### Crystals that contain nitrogen: density, bulk modulus and transverse speed of sound from calculation

We calculated the density, bulk modulus and transverse speed of sound of 12 crystals that contain nitrogen using r2SCAN as implemented in the unnamed code. The table below collects the values.

```
crystal     structure  density (g/cm³)  bulk modulus (GPa)  transverse speed of sound (km/s)
GaIn2N3          P3m1            6.666              152.27                              3.15
Ga2InN3          Imm2            6.485              174.52                              3.69
Nb4Si2CN        P-3m1            6.818              217.82                              3.85
ScIn3N4         Pm-3m            7.489              191.73                              3.91
Hf2VCN2          P3m1           11.345              253.49                              3.91
VW2N3           P-6m2           13.187              377.63                              4.05
Al3GaIn2N6       P31m            5.267              180.91                              4.22
Sc5GaN6         P-6m2            4.027              172.69                              4.29
YSc2In2N5        Imm2            6.323              189.70                              4.30
Sc3Ga2InN6         Cm            5.984              210.43                              4.39
Nb2WCN2          P3m1           10.547              347.25                              4.73
Zr2TiNbN4      P4/mmm            7.057              281.78                              4.81
```

The density ranged from 4.027 g/cm³ for Sc5GaN6 to 13.187 g/cm³ for VW2N3. Broadly, the crystals with the higher bulk moduli were also those with the higher densities. A counterexample came from Al3GaIn2N6 and GaIn2N3: with 180.91 GPa the bulk modulus of Al3GaIn2N6 was higher than the 152.27 GPa of GaIn2N3, but its density of 5.267 g/cm³ was lower than 6.666 g/cm³. The 5 crystals that contain gallium had a mean density of 5.686 g/cm³, the rest one of 8.967 g/cm³.